This table lists the volume per atom, minimum direct gap and effective electron mass of 8 crystals that contain strontium. All values were calculated with PBEsol in VASP.

| crystal | structure | volume per atom (Å³) | minimum direct gap (eV) | electron mass (mₑ) |
|---|---|---|---|---|
| Sr3GeSe | P3m1 | 33.597 | 0.525 | 0.17 |
| Sr2PBr | R-3m | 30.796 | 1.500 | 0.43 |
| Sr2YInSe5 | Cmc2_1 | 26.768 | 1.262 | 0.20 |
| Sr2WO5 | C2/m | 17.154 | 2.839 | 0.73 |
| BaSr3F8 | R-3m | 16.896 | 6.792 | 0.50 |
| Sr3ZrHfO7 | I4mm | 14.620 | 3.443 | 0.52 |
| Ba2SrP2O8 | R-3m | 13.903 | 5.527 | 0.85 |
| SrCaHfSnO6 | F-43m | 13.380 | 3.820 | 0.35 |

The volume per atom and the minimum direct gap tend to move in opposite directions in this table. A crystal with a larger volume per atom will most often have a smaller minimum direct gap. A few may break the pattern. Not every pair follows the trend. For BaSr3F8 the volume per atom is 16.896 Å³ and the minimum direct gap is 6.792 eV. For SrCaHfSnO6 they are 13.380 Å³ and 3.820 eV. So BaSr3F8 has the larger volume per atom, but its minimum direct gap is larger. In this set, Sr3GeSe has the largest volume per atom: 33.597 Å³. SrCaHfSnO6 lies at the other end, with 13.380 Å³. Sr2WO5 and BaSr3F8 have nearly equal volume per atom, 17.154 Å³ and 16.896 Å³. Yet for Sr2WO5 the minimum direct gap is 2.839 eV, and for BaSr3F8 it is 6.792 eV. The mean volume per atom is 14.764 Å³ for the 4 crystals that contain oxygen. It is 27.014 Å³ for the others in the table.